Table of minimum direct gaps, crystals that contain sodium

Calculations with HSE06@PBE in GPAW 26.7.0 were carried out for 9 crystals that contain sodium. The table gives the resulting minimum direct gaps. All calculations start from geometries relaxed with PBE. The mean atomic mass is derived from the formula alone and does not come from the calculations.

\begin{tabular}{lrrr}
\hline
crystal & structure & minimum direct gap (eV) & mean atomic mass (u) \\
\hline
NaLi3H4 & Pmmm & 4.53 & 5.98 \\
Na2TaNbO6 & Amm2 & 4.39 & 41.58 \\
KNaNb2O6 & R3m & 4.23 & 34.39 \\
Rb3NaH4 & Pmmm & 3.34 & 35.43 \\
Na2ZnO2 & Ibam & 3.02 & 28.67 \\
BaNaHfBiO6 & F-43m & 2.84 & 64.38 \\
Ba2NaLiP2 & P-62m & 1.59 & 61.09 \\
NaLiNbSbS6 & R3 & 1.38 & 43.70 \\
Ba2NaLiBi2 & P-62m & 1.00 & 120.42 \\
\hline
\end{tabular}

A higher mean atomic mass generally goes together with a smaller minimum direct gap in this table. Na2TaNbO6 and Na2ZnO2 run against this tendency. Na2TaNbO6 has the higher mean atomic mass of the two (41.58 u against 28.67 u), yet its minimum direct gap is larger (4.39 eV against 3.02 eV).

For the 3 entries that contain barium, the minimum direct gap averages 1.81 eV. The remaining entries average 3.48 eV. The minimum direct gap ranges from 1.00 eV for Ba2NaLiBi2 to 4.53 eV for NaLi3H4.